Table of density of states near the Fermi level, surface energy, work function and mean nearest-neighbour distance for films with (110) faces that contain nitrogen

Listed here are 12 films with (110) faces that contain nitrogen together with their density of states near the Fermi level, surface energy, work function and mean nearest-neighbour distance, which were obtained from PBEsol calculations in Quantum ESPRESSO.

\begin{tabular}{lrrrrrr}
\hline
crystal & crystal structure & film & DOS within 0.2 eV of the Fermi level (states/eV per atom) & surface energy (J/m²) & work function (eV) & mean nearest-neighbour distance (Å) \\
\hline
V2N(110) & I4\_1/amd & 7.0 Å & 0.95 & 3.1 & 3.6 & 1.90 \\
TiMoN(110) & I4\_1md & 5.9 Å & 0.95 & 3.0 & 3.6 & 1.96 \\
Ti2VN3(110) & I4/mmm & 8.3 Å & 0.59 & 1.4 & 3.1 & 2.01 \\
Ta2N(110) & I4\_1/amd & 4.6 Å & 0.82 & 3.2 & 3.9 & 2.02 \\
HfTiCrN3(110) & I4mm & 6.5 Å & 0.28 & 1.4 & 2.9 & 2.03 \\
Ti2CN(110) & P4/mmm & 6.4 Å & 0.31 & 1.7 & 3.6 & 2.08 \\
Ti2NbN3(110) & I4/mmm & 4.3 Å & 0.64 & 1.4 & 3.0 & 2.08 \\
ZrTi2CN2(110) & I4mm & 6.6 Å & 0.29 & 1.5 & 3.0 & 2.09 \\
ZrTiN2(110) & P4/mmm & 6.6 Å & 0.43 & 1.5 & 2.5 & 2.13 \\
ScN(110) & rock salt & 4.7 Å & 0.27 & 3.3 & 3.3 & 2.18 \\
YSc4N5(110) & I4/mmm & 6.9 Å & 0.02 & 1.2 & 3.3 & 2.19 \\
Hf5C2N3(110) & I4/mmm & 6.8 Å & 0.23 & 1.8 & 2.7 & 2.21 \\
\hline
\end{tabular}

For Ta2N(110) and HfTiCrN3(110), the mean nearest-neighbour distance is nearly identical (2.02 Å and 2.03 Å), whereas the density of states near the Fermi level differs markedly (0.82 states/eV per atom and 0.28 states/eV per atom). Crystals with a larger mean nearest-neighbour distance tend to have a lower density of states near the Fermi level. One deviation concerns ZrTiN2(110) and HfTiCrN3(110), where the mean nearest-neighbour distance is larger for ZrTiN2(110) (2.13 Å, compared with 2.03 Å for HfTiCrN3(110)) but the density of states near the Fermi level of ZrTiN2(110) (0.43 states/eV per atom) is higher than that of HfTiCrN3(110) (0.28 states/eV per atom).